Table of density and volume per atom for crystals that contain strontium

The table lists the density and volume per atom of 8 crystals that contain strontium, calculated with PBE in VASP. The mean atomic mass given for each crystal follows from its formula alone.

\begin{tabular}{lrrrr}
\hline
crystal & structure & density (g/cm³) & mean atomic mass (u) & volume per atom (Å³) \\
\hline
SrAlO4 & P2/m & 4.1 & 29.8 & 12.00 \\
SrCl & CsCl type & 3.5 & 61.5 & 29.37 \\
SrCr & CsCl type & 3.5 & 69.8 & 32.68 \\
SrTi & rock salt & 3.3 & 67.7 & 34.17 \\
Sr2Ga & CdI2 type & 3.3 & 81.7 & 41.20 \\
Sr2Br & Pmmn & 3.3 & 85.0 & 42.40 \\
Sr4La & Im-3m & 2.7 & 97.9 & 60.32 \\
Rb3SrCl & R-3m & 2.0 & 75.9 & 62.11 \\
\hline
\end{tabular}

The volume per atom and the density tend to move in opposite directions across the table. Rb3SrCl has the largest volume per atom in the table, at 62.11 Å³, while SrAlO4 has the smallest, at 12.00 Å³.